The following table holds the minimum optical phonon frequency, bulk modulus, density and shear modulus of 6 crystals of space group C2/m. The values come from calculations in the unnamed code with r2SCAN+D3(BJ).

\begin{tabular}{lrrrr}
\hline
crystal & min. optical phonon at Γ (cm⁻¹) & bulk modulus (GPa) & density (g/cm³) & shear modulus (GPa) \\
\hline
MgZnH4O4 & 151.14 & 63.6 & 3.33 & 42.06 \\
CaMgH4O4 & -317.00 & 49.6 & 2.39 & 31.77 \\
ZnCdCl4 & 60.16 & 24.8 & 3.86 & 12.42 \\
MgCdCl4 & 73.84 & 23.0 & 3.28 & 12.36 \\
CdHgCl4 & 35.60 & 22.3 & 4.98 & 8.31 \\
LiAsI4 & -37.96 & 16.3 & 4.88 & 9.82 \\
\hline
\end{tabular}

Across the table, the shear modulus mostly decreases as the density increases. Compared with CaMgH4O4, MgZnH4O4 has a higher density (3.33 g/cm³ against 2.39 g/cm³) but a shear modulus that is higher (42.06 GPa against 31.77 GPa). This pair runs against the tendency. The density is highest for CdHgCl4, at 4.98 g/cm³, and lowest for CaMgH4O4, at 2.39 g/cm³.

In the table of phonon frequencies, a negative value stands for an imaginary mode. Such a mode shows that the structure is unstable as given.